**Computed volume per atom and formation energy for a set of crystals of space group Cmmm**

Calculated values (LDA, the unnamed code) of the volume per atom and formation energy are tabulated for 13 crystals of space group Cmmm. The mean atomic mass requires no calculation beyond the formula.

| crystal | volume per atom (Å³) | formation energy (eV/atom) | mean atomic mass (u) |
|---|---|---|---|
| Co3PdSi8 | 12.900 | -0.55 | 42 |
| ZrTiSi2 | 15.482 | -0.60 | 49 |
| TaVO4 | 10.562 | -2.88 | 49 |
| Al2CuIr | 15.439 | -0.44 | 77 |
| Al2CuRu | 15.318 | -0.25 | 55 |
| TiWO4 | 10.470 | -2.80 | 49 |
| ZrGe3O8 | 10.000 | -2.37 | 36 |
| MgGa2As2 | 19.543 | 0.10 | 63 |
| NbSbS4 | 22.004 | -0.57 | 57 |
| Al2NiCu | 13.761 | -0.39 | 44 |
| WMoO4 | 10.651 | -2.28 | 57 |
| NbPO4 | 9.228 | -2.42 | 31 |
| Co3NiSi8 | 12.290 | -0.61 | 38 |

A tendency is seen for the formation energy to be higher in crystals whose volume per atom is larger. NbSbS4 and Al2CuRu run against this. NbSbS4 has the larger volume per atom (22.004 Å³ against 15.318 Å³), but its formation energy, -0.57 eV/atom, is lower than the -0.25 eV/atom of Al2CuRu. ZrTiSi2 and Al2NiCu likewise depart from the tendency. The volume per atom of ZrTiSi2 is larger (15.482 Å³ against 13.761 Å³), but its formation energy, at -0.60 eV/atom, is lower than the -0.39 eV/atom of Al2NiCu. A mean formation energy of -2.55 eV/atom is found for the 5 crystals that contain oxygen, against -0.41 eV/atom for the rest. Densities from LDA are usually slightly too high, because the calculated volumes are slightly smaller than measured.